The following bulk modulus, formation energy, band gap and volume per atom of 8 crystals that contain beryllium were calculated with SIESTA 5.4.2 at the LDA level.

\begin{tabular}{lrrrrr}
\hline
crystal & structure & bulk modulus (GPa) & formation energy (eV/atom) & band gap (eV) & volume per atom (Å³) \\
\hline
Be2AsI & P3m1 & 45.2 & -0.16 & 1.3 & 20.44 \\
MgBe3O4 & Pm & 192.3 & -2.94 & 5.6 & 7.87 \\
BeCd2Se3 & P3m1 & 63.7 & -0.45 & 1.0 & 23.31 \\
Be5SeS4 & I-4m2 & 102.9 & -1.09 & 2.7 & 14.18 \\
Be2PI & P3m1 & 48.0 & -0.24 & 1.4 & 19.25 \\
BeAu & P2\_13 & 184.9 & -0.19 & 0.0 & 12.37 \\
MgBeO2 & P3m1 & 155.7 & -2.84 & 4.7 & 9.22 \\
BeAu & R-3m & 174.5 & 0.09 & 0.0 & 12.81 \\
\hline
\end{tabular}

In general, the formation energy is lower where the band gap is larger. Compare Be2AsI with BeCd2Se3: the band gap is 1.3 eV against 1.0 eV, while the formation energy is -0.16 eV/atom against -0.45 eV/atom, so the formation energy of Be2AsI is higher despite its larger band gap. The formation energy ranges from -2.94 eV/atom for MgBe3O4 to 0.09 eV/atom for BeAu (R-3m).

Band gaps calculated with LDA are usually smaller than measured ones.